Calculations with PBEsol in PySCF have given us the densities of states near the Fermi level of 11 crystals of four elements, which are set out in the table below. The column for mean atomic mass is derived from the formulas alone and required no calculation.

\begin{tabular}{lrr}
\hline
crystal & DOS within 0.2 eV of the Fermi level (states/eV per atom) & mean atomic mass (u) \\
\hline
LiYZnP2 (Pmmm) & 0.220 & 44.63 \\
Cs2PbI5Br (I4mm) & 0.384 & 131.94 \\
LiLaVAs2 (Pmmm) & 0.589 & 69.33 \\
PdPtSiGe (Pmn2\_1) & 0.251 & 100.55 \\
Co2Cu2AsP (P4mm) & 0.627 & 58.48 \\
LaInRh2Sb (I4mm) & 0.677 & 116.26 \\
Cs2HgGeCl6 (Amm2) & 0.046 & 75.17 \\
MnFeCo3Ni3 (P-4m2) & 1.082 & 57.96 \\
KHf2InSe6 (Amm2) & 0.229 & 98.47 \\
EuZn2SbP (P3m1) & 0.104 & 87.09 \\
LiYAuP2 (Pmmm) & 0.429 & 70.95 \\
\hline
\end{tabular}

The density of states near the Fermi level ranges from 0.046 states/eV per atom for Cs2HgGeCl6 up to 1.082 states/eV per atom for MnFeCo3Ni3. Within this set, the density of states near the Fermi level does not follow the mean atomic mass in any recognisable way. The density of states near the Fermi level of Co2Cu2AsP and of MnFeCo3Ni3 differs clearly (0.627 states/eV per atom and 1.082 states/eV per atom) even though their mean atomic mass is nearly identical (58.48 u and 57.96 u).